# Results for films that contain nitrogen: density of states near the Fermi level, work function and mean nearest-neighbour distance

The table lists 13 films that contain nitrogen with their density of states near the Fermi level, work function and mean nearest-neighbour distance. All values were calculated with PBE in the unnamed plane-wave code.

```
crystal          crystal structure                    film  DOS within 0.2 eV of the Fermi level (states/eV per atom)  work function (eV)  mean nearest-neighbour distance (Å)
ZrNbN2(11-20)                P-6m2                   6.1 Å                                                       0.55                 3.7                               2.1006
Ti2Mo2CN(100)                I-4m2                   6.4 Å                                                       0.83                 4.0                               2.0166
ZrHfNbN3(11-20)               P3m1                   8.0 Å                                                       0.50                 3.4                               2.1308
HfN(001)                 rock salt                   6.8 Å                                                       0.34                 2.3                               2.2132
ZrTaN2(11-20)                P-6m2                   6.1 Å                                                       0.47                 3.8                               2.0961
Hf2TiCN2(010)                 Imm2                   6.8 Å                                                       0.30                 2.8                               2.1771
TaNb5N6(10-10)               P-62m                   4.4 Å                                                       0.88                 3.8                               2.1173
VMoN2(10-10)              P6_3/mmc                  12.1 Å                                                       0.48                 4.6                               2.0663
Hf3CN2(110)                 I4/mmm                   4.6 Å                                                       0.46                 2.7                               2.2142
Zr2Hf2N3(11-20)                R3m                   8.1 Å                                                       0.60                 3.3                               2.1443
HfTiN2(001)                   Pmmn                   5.3 Å                                                       0.41                 3.8                               2.1381
TaWN2(100)                    Imm2                   4.4 Å                                                       0.91                 4.2                               2.1041
TaN(11-20)                       –  7 Å, Ta at the surface                                                       0.54                 4.4                               2.1503
```

In general, a larger mean nearest-neighbour distance goes with a smaller work function. TaN(11-20) and ZrNbN2(11-20) go against this. TaN(11-20) has a larger mean nearest-neighbour distance (2.1503 Å against 2.1006 Å), yet its work function is larger (4.4 eV against 3.7 eV). The work function ranges from 2.3 eV for HfN(001) to 4.6 eV for VMoN2(10-10). Zr2Hf2N3(11-20) and TaN(11-20) have nearly the same mean nearest-neighbour distance, 2.1443 Å and 2.1503 Å. Their work functions differ clearly, with 3.3 eV against 4.4 eV. The mean work function is 3.0 eV for the 6 crystals that contain hafnium, and 4.1 eV for the others.